Below are 9 films that contain sulfur with their band gap, ionisation energy, surface energy and electron affinity. Each value was computed in the unnamed code at the r2SCAN+D4 level.

```
crystal	crystal structure	film	band gap (eV)	ionisation energy (eV)	surface energy (J/m²)	electron affinity (eV)
Ga4CdBi4S(010)	R3m	6.6 Å	0.39	4.512	0.5	4.12
Ag2S3(100)	Fdd2	9.0 Å	1.01	5.618	0.5	4.60
MgCdHg3S5(100)	Imm2	8.3 Å	1.44	5.993	0.4	4.56
InAg2BS4(100)	I-4	13.9 Å	1.57	5.196	0.8	3.62
CaCu2S2(11-20)	P-3m1	15.4 Å	1.60	4.003	0.8	2.40
AgGaS2(110)	I-42d	10.0 Å	2.15	6.215	0.6	4.07
In2S3(10-10)	R-3c	5.7 Å	2.32	6.767	0.5	4.44
CdS(10-10)	wurtzite	3.6 Å	2.39	5.944	0.4	3.55
KAuS(100)	Cmcm	12.5 Å	2.44	4.603	0.3	2.17
```

The band gap spans from 0.39 eV for Ga4CdBi4S(010) to 2.44 eV for KAuS(100). A larger electron affinity usually goes with a smaller band gap in this table. Compare In2S3(10-10) and InAg2BS4(100). In2S3(10-10) has the larger electron affinity, 4.44 eV against 3.62 eV. Its band gap, 2.32 eV, is still larger than the 1.57 eV of InAg2BS4(100). Ga4CdBi4S(010) and AgGaS2(110) nearly match in electron affinity (4.12 eV, 4.07 eV). In band gap they are well apart (0.39 eV, 2.15 eV).